Table of density, lattice parameter c and volume per atom for crystals of space group I-42m that contain nitrogen

Below are 7 crystals of space group I-42m that contain nitrogen with their density, lattice parameter c and volume per atom. The values come from calculations with PBEsol, run in Quantum ESPRESSO.

```
crystal    density (g/cm³)  c (Å)  volume per atom (Å³)
Al2GaPN4              3.97  7.773                 11.03
Al2GaBN4              4.22  8.319                  9.36
GaAl3N4               4.01  8.811                 10.69
Ga3AlN4               5.44  8.934                 11.15
Al2GaInN4             5.18  9.052                 11.81
Al2GaAsN4             4.45  9.114                 11.88
Ga3InN4               6.41  9.199                 12.30
```

- The largest value of the lattice parameter c is 9.199 Å, for Ga3InN4. The smallest is 7.773 Å, for Al2GaPN4.
- The volume per atom and the lattice parameter c tend to rise together. A larger volume per atom mostly goes with a larger lattice parameter c.
- The tendency does not hold for Al2GaPN4 and Al2GaBN4. The volume per atom of Al2GaPN4 is larger (11.03 Å³, against 9.36 Å³ for Al2GaBN4). Its lattice parameter c is smaller (7.773 Å, against 8.319 Å).